This report covers 14 films that contain iron. For each of them I calculated the net spin moment per atom and surface energy with PBE in CP2K, and the table gives the values.

| crystal | crystal structure | film | net moment per atom (μB) | surface energy (J/m²) |
|---|---|---|---|---|
| FeCoB2(100) | Pmn2_1 | 6.0 Å | 0.35 | 3.07 |
| FeB(001) | Pnma | 4.0 Å | 1.02 | 2.62 |
| AlFe3(110) | Fm-3m | 8.1 Å | 1.77 | 2.07 |
| Fe2CoPd(110) | P4/mmm | 7.8 Å | 2.03 | 2.02 |
| Fe3Pt(111) | Cu3Au type | 8.6 Å | 2.26 | 1.99 |
| Fe2CoCu(110) | Pmmm | 4.2 Å | 1.88 | 1.89 |
| Fe3Pd(111) | Cu3Au type | 4.3 Å | 2.31 | 1.84 |
| AlFe(110) | CsCl type | 4.1 Å | 1.18 | 1.63 |
| FePd(11-20) | WC type | 8.2 Å | 1.70 | 1.54 |
| Fe2SiGe(001) | P2_1 | 4.6 Å | 1.01 | 1.32 |
| MnFeGe4(100) | I422 | 11.9 Å | 0.60 | 1.27 |
| Sr2FeO4(001) | I4/mmm | 6.2 Å | 0.49 | 0.53 |
| FePd3(111) | Cu3Au type | 4.5 Å | 1.05 | 0.43 |
| MnFeSe2(11-20) | P-3m1 | 3.8 Å | 2.10 | 0.14 |

Of the crystals in the table, Fe3Pd(111) has the largest net spin moment per atom (2.31 μB) and FeCoB2(100) the smallest net spin moment per atom (0.35 μB). I see no clear relation between surface energy and net spin moment per atom in this table.